## Crystals of three elements and their calculated density, Young's modulus and transverse speed of sound

For 11 crystals of three elements, the density, Young's modulus and transverse speed of sound were calculated with PBEsol, using VASP. The results are given in the table below.

| crystal | density (g/cm³) | Young's modulus (GPa) | transverse speed of sound (km/s) |
|---|---|---|---|
| ScSbO4 (Cmmm) | 5.4 | 238 | 4.155 |
| ScPdSn (half-Heusler) | 7.1 | 94 | 2.220 |
| Be3HgTe4 (P-43m) | 6.1 | 72 | 2.148 |
| Sc4AlN5 (Immm) | 4.3 | 389 | 6.132 |
| Zr2TiC3 (I4/mmm) | 6.2 | 413 | 5.245 |
| Ga2BSb3 (P3m1) | 5.7 | 94 | 2.563 |
| BaAuBi (P6_3/mmc) | 9.5 | 62 | 1.598 |
| MnRu2Sn (Heusler) | 10.7 | 257 | 3.027 |
| K4HI3 (Pm-3m) | 2.8 | 17 | 1.533 |
| HfTiSi4 (F222) | 6.3 | 267 | 4.194 |
| AsP2N5 (Cm) | 4.2 | 214 | 4.636 |

In most cases, the crystals with a higher transverse speed of sound are also those with a higher Young's modulus. The tendency does not hold for every pair. For AsP2N5, the transverse speed of sound is higher than for MnRu2Sn (4.636 km/s and 3.027 km/s), but the Young's modulus is lower (214 GPa and 257 GPa). The transverse speed of sound is highest for Sc4AlN5, at 6.132 km/s, and lowest for K4HI3, at 1.533 km/s.